We calculated the volume per atom, static permittivity and electronic permittivity of 8 crystals that contain strontium with PBEsol, using VASP. The results are collected in the table.

<table>
<tr><th>crystal</th><th>structure</th><th>volume per atom (Å³)</th><th>static relative permittivity</th><th>electronic relative permittivity</th></tr>
<tr><td>BaSrZnWO6</td><td>F-43m</td><td>12.878</td><td>42.0</td><td>4.89</td></tr>
<tr><td>BaSrBrN</td><td>R3m</td><td>26.184</td><td>19.4</td><td>5.54</td></tr>
<tr><td>SrLaTiAlO6</td><td>F-43m</td><td>11.233</td><td>55.3</td><td>5.23</td></tr>
<tr><td>Sr3CaS4</td><td>Pm-3m</td><td>25.707</td><td>12.9</td><td>4.96</td></tr>
<tr><td>Sr3AsCl3</td><td>Pm-3m</td><td>31.237</td><td>10.4</td><td>4.54</td></tr>
<tr><td>Sr4ZrHf2TiO12</td><td>P4/m</td><td>13.105</td><td>71.3</td><td>4.90</td></tr>
<tr><td>SrSnO3</td><td>R-3c</td><td>13.299</td><td>27.1</td><td>4.42</td></tr>
<tr><td>Sr6Li2SbAsO12</td><td>R-3</td><td>13.459</td><td>13.8</td><td>3.76</td></tr>
</table>

There was a general trend in the table for the static permittivity to be lower when the volume per atom was larger. Comparing BaSrBrN with Sr3CaS4 gave an exception. BaSrBrN had a larger volume per atom, 26.184 Å³ against 25.707 Å³, and still a static permittivity that was higher, 19.4 against 12.9. With almost equal volumes per atom (12.878 Å³ and 13.105 Å³), BaSrZnWO6 and Sr4ZrHf2TiO12 still came out with clearly different static permittivities, 42.0 and 71.3. The mean volume per atom was 12.795 Å³ among the 5 crystals that contain oxygen and 27.709 Å³ among the rest.